# Volume per atom and maximum zone-centre phonon frequency without LO shift for a set of crystals that contain chromium

The volume per atom and maximum zone-centre phonon frequency without LO shift given below were computed for 15 crystals that contain chromium at the SevenNet-l3i5 level, with SevenNet 0.13.0 used for all runs.

```
crystal      structure  volume per atom (Å³)  max. phonon at Γ, no LO shift (cm⁻¹)
K3CrF7          P4/mbm                  16.6                                 562.3
CrPb2           P6_222                  26.0                                 110.6
CrCuF4            Cmmm                  13.2                                 473.1
CrW3MoN5          P3m1                  10.1                                 599.6
TiCrN2            Pmm2                   8.9                                 668.9
Nb2CrN3          P-6m2                  10.2                                 739.2
SrCaCrBiSe6      F-43m                  28.5                                 225.9
Na2CrO2           Immm                  14.0                                 497.0
TaCrCN             R3m                  10.1                                 744.1
La2CrFeO6       P4/mmm                  12.2                                 692.4
Ti3CrC2N2         Cmmm                   9.6                                 670.3
YCrO3             Pnma                  11.4                                 666.7
TaCrS4            Cmmm                  18.6                                 397.8
Cr3Fe3Ge2         Amm2                  12.0                                 294.6
Ti2Cr2C3          C2/m                  10.5                                 682.5
```

- The smallest volume per atom is obtained for TiCrN2 (8.9 Å³) and the largest volume per atom for SrCaCrBiSe6 (28.5 Å³).
- A higher maximum zone-centre phonon frequency without LO shift mostly goes together with a smaller volume per atom in this table.
- Exceptions exist, such as La2CrFeO6 compared with CrW3MoN5. The maximum zone-centre phonon frequency without LO shift of La2CrFeO6 (692.4 cm⁻¹) is higher than that of CrW3MoN5 (599.6 cm⁻¹), but its volume per atom (12.2 Å³) is larger than 10.1 Å³.
- A mean volume per atom of 9.8 Å³ is obtained for the 5 crystals that contain nitrogen, compared with 16.3 Å³ for the others.